In VASP, with r2SCANh, the maximum gap near the Fermi level and maximum atomic spin moment were calculated for 8 point defects in crystals that contain sulfur, and the table reports the results. The crystal structures had been relaxed with r2SCAN before these calculations.

| crystal | crystal structure | defect | max. gap near the Fermi level (eV) | max. spin moment of an atom (μB) |
|---|---|---|---|---|
| CrCuS2 | R3m | Sn-doped, cell of 28 atoms | 0.527 | 3.1 |
| InAgS2 | I-42d | Pt-doped, cell of 32 atoms | 0.739 | 0.6 |
| KBiS2 | R-3m | Bi-on-S antisite, cell of 28 atoms | 1.116 | 0.4 |
| Hg3S2Cl2 | I2_13 | 25% Se | 1.314 | 0.4 |
| BeS | zinc blende | Sb-doped, cell of 54 atoms | 2.169 | 0.4 |
| Mg2InAgS4 | I-42m | Bi-doped, cell of 40 atoms | 2.438 | 0.0 |
| BaS | rock salt | Ba vacancy, cell of 31 atoms | 2.643 | 0.2 |
| Li2S | antifluorite | Cd-doped, cell of 48 atoms | 3.252 | 0.2 |

The largest maximum gap near the Fermi level in the table belongs to Cd-doped Li2S (3.252 eV), the smallest to Sn-doped CrCuS2 (0.527 eV). In general, a larger maximum gap near the Fermi level goes with a smaller maximum atomic spin moment in this table. The tendency does not hold for Cd-doped Li2S and Bi-doped Mg2InAgS4. Of the two, Cd-doped Li2S has the larger maximum gap near the Fermi level (3.252 eV against 2.438 eV), while its maximum atomic spin moment is larger: 0.2 μB against 0.0 μB.